Here we look at 20 crystals of space group P4_2nm that contain fluorine. Their lattice parameter c, band gap on the k-point mesh and volume per atom were calculated with PBE+U, using VASP 6.6.1, and are collected in the table. A gap below 0.1 eV counts as zero.

| crystal | c (Å) | gap on the k-point mesh (eV) | volume per atom (Å³) |
|---|---|---|---|
| VTlCdF6 | 10.451 | 2.3 | 16.97 |
| MnCoHgF6 | 10.239 | 1.3 | 14.37 |
| GaTlFeF6 | 9.954 | 3.3 | 15.32 |
| CoAgRhF6 | 9.917 | 1.1 | 13.85 |
| CrFeAgF6 | 9.874 | 2.1 | 13.96 |
| VNiAuF6 | 9.828 | 1.2 | 13.84 |
| NiAgRhF6 | 9.810 | 1.1 | 13.63 |
| LiNiPtF6 | 9.803 | 0.4 | 11.92 |
| FeCuPdF6 | 9.794 | 0.1 | 13.22 |
| FeCoAgF6 | 9.692 | 1.7 | 13.68 |
| NaVZnF6 | 9.687 | 2.6 | 12.91 |
| FeNiAgF6 | 9.627 | 1.6 | 13.43 |
| MnCoNiF6 | 9.625 | 3.3 | 12.39 |
| NaFeCoF6 | 9.609 | 2.6 | 12.73 |
| LiMnRhF6 | 9.570 | 1.7 | 12.34 |
| LiVFeF6 | 9.506 | 2.3 | 11.91 |
| LiScCoF6 | 9.464 | 3.6 | 12.10 |
| LiMnCrF6 | 9.454 | 3.0 | 12.10 |
| InFeF6 | 9.239 | 4.0 | 14.88 |
| LiNi2F6 | 9.104 | 1.8 | 10.89 |

On the whole, a larger lattice parameter c goes with a larger volume per atom in this table. Not every pair follows this. Although LiNiPtF6 has a larger lattice parameter c than InFeF6 (9.803 Å against 9.239 Å), its volume per atom is smaller (11.92 Å³ against 14.88 Å³).